Films with (100) faces that contain oxygen: calculated ionisation energy and electron affinity

What follows is a table of 11 films with (100) faces that contain oxygen together with their ionisation energy and electron affinity, each value calculated with HSE06 in VASP. The geometries entering the workflow had already been relaxed using PBEsol, not the method of the property calculations.

```
crystal            crystal structure                    film  ionisation energy (eV)  electron affinity (eV)
LiGaO2(100)                   Pna2_1                  10.8 Å                   6.788                   3.206
GeSnO4(100)                     Cmmm                   6.5 Å                   9.401                   6.735
NaNO2(100)                      Imm2                   8.9 Å                   6.671                   2.470
GeO2(100)                   P4_32_12                   5.0 Å                   9.731                   4.445
Y2TeO2(100)                   I4/mmm                   7.8 Å                   3.316                   1.929
SiO2(100)                     Pna2_1                  12.7 Å                   8.019                   3.990
La2Zn2BiSbO2(100)                  –  8 Å, Bi at the surface                   3.072                   2.198
TiSiO4(100)                     Cmmm                  15.6 Å                   8.632                   6.159
Ta2FeO6(100)                P4_2/mnm                   4.8 Å                   6.635                   4.501
AlNO4(100)                      P2_1                  11.6 Å                   8.693                   4.897
TiO2(100)                   P4_2/mnm                   9.2 Å                   8.736                   4.798
```

For most pairs of crystals in the table, the one whose ionisation energy is higher also has the larger electron affinity. Not every pair fits the tendency. The ionisation energy of GeO2(100) (9.731 eV) is higher than that of TiSiO4(100) (8.632 eV), but the electron affinity of GeO2(100), 4.445 eV, is smaller than the 6.159 eV found for TiSiO4(100). For NaNO2(100) and Ta2FeO6(100), the ionisation energy is almost equal, at 6.671 eV and 6.635 eV, whereas the electron affinity is clearly different, at 2.470 eV and 4.501 eV.